This table lists change in volume per atom and distance to the site's neighbours for 9 point defects in crystals that contain tin. All values were calculated with MACE-MPA-0 in MACE.

| crystal | crystal structure | defect | change in volume (%) | mean distance to neighbours (Å) |
|---|---|---|---|---|
| Si3Sn | P-3m1 | B-doped, cell of 32 atoms | -2.65 | 2.15 |
| Sn3PbTe4 | Cmmm | As-doped, cell of 32 atoms | -1.22 | 3.03 |
| SnS2 | Fd-3m | 6.25% Cu | -0.80 | 2.44 |
| CdSnAs2 | I-42d | Ag-doped, cell of 32 atoms | -0.68 | 2.59 |
| VSn2 | Fddd | 12.5% Sb | -0.27 | 3.28 |
| Si2GeSnC2 | Imm2 | Ga-doped, cell of 30 atoms | -0.26 | 2.01 |
| Au5Sn | R32 | Sb-doped, cell of 24 atoms | 0.30 | 3.02 |
| Si2GeSn | R3m | Bi-doped, cell of 28 atoms | 0.54 | 2.69 |
| Si2Ge5Sn | Cm | 10% In | 3.11 | 2.64 |

Sorting by distance to the site's neighbours gives no clear order in change in volume per atom. The change in volume per atom ranges from -2.65 % for B-doped Si3Sn to 3.11 % for Si2Ge5Sn with 10% In.